Table: work function and density of states near the Fermi level of films that contain germanium

Calculations with HSE06 in the unnamed plane-wave code gave the work function and density of states near the Fermi level listed here. The table holds 10 films that contain germanium. Geometry: relaxed with r2SCAN before the calculations shown here.

| crystal | crystal structure | film | work function (eV) | DOS within 0.2 eV of the Fermi level (states/eV per atom) |
|---|---|---|---|---|
| HfCo4Ge6(001) | I-42m | 8.5 Å | 5.024 | 0.36 |
| WGe2(101) | I4/mmm | 15.3 Å | 4.925 | 0.32 |
| Cu3Ge(10-10) | P6_3/mmc | 13.6 Å | 4.590 | 0.26 |
| V2Ru3Ge2(11-20) | R3m | 4.1 Å | 4.471 | 0.25 |
| YPt2Ge2(110) | P4/nmm | 6.3 Å | 4.295 | 0.48 |
| VMo4Si2Ge(101) | I4/mcm | 8.6 Å | 4.274 | 0.48 |
| Zr2TaGe2(100) | P4/mbm | 10.4 Å | 3.778 | 0.57 |
| MoGeO2(11-20) | R-3m | 8.4 Å | 3.601 | 0.16 |
| CaNiGe(100) | P4/nmm | 8.3 Å | 3.280 | 0.46 |
| BaIrGe(100) | P4/nmm | 6.3 Å | 2.401 | 0.36 |

Zr2TaGe2(100) has the highest density of states near the Fermi level, at 0.57 states/eV per atom. MoGeO2(11-20) has the lowest, at 0.16 states/eV per atom. Work function does not tell us much about density of states near the Fermi level here. There is no clear pattern.